We calculated the density and volume per atom of 9 crystals of space group I4_1md. The method was PBE, and the program was VASP. The results are in the table. The mean atomic mass in the table followed directly from each formula.

| crystal | mean atomic mass (u) | density (g/cm³) | volume per atom (Å³) |
|---|---|---|---|
| PbSe | 143.09 | 7.85 | 30.27 |
| PbS | 119.63 | 7.30 | 27.22 |
| RbSi2 | 47.21 | 3.27 | 23.94 |
| NaCl | 29.22 | 2.08 | 23.33 |
| PrScO | 67.29 | 5.62 | 19.87 |
| Ti | 47.87 | 4.51 | 17.62 |
| NbP | 61.94 | 6.43 | 15.99 |
| ZrB2 | 37.61 | 5.89 | 10.61 |
| BN | 12.41 | 2.77 | 7.43 |

Of all the crystals, PbSe reached the largest volume per atom: 30.27 Å³. BN had the smallest volume per atom: 7.43 Å³. We saw a tendency in the table. Where the mean atomic mass was higher, the volume per atom was mostly larger too. The tendency failed for NbP and NaCl. NbP had a higher mean atomic mass (61.94 u against 29.22 u). But its volume per atom of 15.99 Å³ was smaller than the 23.33 Å³ of NaCl.